Density of states near the Fermi level and maximum atomic spin moment computed for point defects in crystals that contain cobalt

For 10 point defects in crystals that contain cobalt, the table gives the density of states near the Fermi level and maximum atomic spin moment as calculated in GPAW 26.7.0 at the PBE level.

| crystal | crystal structure | defect | DOS within 0.4 eV of the Fermi level (states/eV per atom) | max. spin moment of an atom (μB) |
|---|---|---|---|---|
| AlCo | CsCl type | O interstitial, cell of 33 atoms | 0.5 | 0.00 |
| Al6Co5Ru | P4/mmm | Al-on-Co antisite (site 2 of 3), cell of 24 atoms | 0.5 | 0.19 |
| Al2CoMo | P4/mmm | Rh-doped, cell of 32 atoms | 0.6 | 0.48 |
| Al6Co3AgRu2 | P-3m1 | 5.56% Cd | 0.5 | 0.55 |
| Co9S8 | Fm-3m | S vacancy (4-fold site), cell of 33 atoms | 0.7 | 1.21 |
| YGa5Co | P4/mmm | Mn-doped, cell of 28 atoms | 0.4 | 1.48 |
| YCo4Si | P-6m2 | 16.7% Bi | 1.2 | 1.49 |
| CoNiCu4 | R-3m | Cu-on-Ni antisite, cell of 24 atoms | 1.0 | 1.62 |
| Co | fcc | 6.25% Ru | 1.3 | 1.74 |
| Fe2Co3Pt3 | P-4m2 | Fe-on-Co antisite (next to 4 Co, 4 Fe and 4 Pt), cell of 32 atoms | 0.9 | 2.97 |

The density of states near the Fermi level is highest for Co with 6.25% Ru, at 1.3 states/eV per atom, and lowest for Mn-doped YGa5Co, at 0.4 states/eV per atom. The maximum atomic spin moment and the density of states near the Fermi level tend to rise together: a larger maximum atomic spin moment usually comes with a higher density of states near the Fermi level. Mn-doped YGa5Co and Rh-doped Al2CoMo go against this tendency. Mn-doped YGa5Co has the larger maximum atomic spin moment (1.48 μB against 0.48 μB), yet its density of states near the Fermi level is lower: 0.4 states/eV per atom against 0.6 states/eV per atom.